PET-MAD-S 1.6 calculations with UPET 0.3.1 were performed for 7 crystals of space group P2_13 that contain platinum, and the resulting lattice parameter a, formation energy and density are given in the table. Unlike the other quantities, the mean atomic mass is fixed by the chemical formula and requires no calculation.

\begin{tabular}{lrrrr}
\hline
crystal & a (Å) & mean atomic mass (u) & formation energy (eV/atom) & density (g/cm³) \\
\hline
BaPtSn & 7.1544 & 150.4 & -0.9624 & 8.182 \\
BaPtGe & 6.8084 & 135.0 & -1.0326 & 8.525 \\
BaPtSi & 6.6865 & 120.2 & -1.0941 & 8.010 \\
CaPt & 5.5805 & 117.6 & -0.7501 & 8.988 \\
LiPt & 4.7411 & 101.0 & -0.4127 & 12.591 \\
MgPt & 5.0416 & 109.7 & -0.7546 & 11.371 \\
BaPtPb & 7.3018 & 179.9 & -0.7626 & 9.207 \\
\hline
\end{tabular}

In most cases, the formation energy is higher where the density is higher. An exception is provided by BaPtGe and BaPtSn: BaPtGe has the higher density (8.525 g/cm³ against 8.182 g/cm³), yet its formation energy is lower (-1.0326 eV/atom against -0.9624 eV/atom). The highest formation energy is found for LiPt (-0.4127 eV/atom), the lowest for BaPtSi (-1.0941 eV/atom).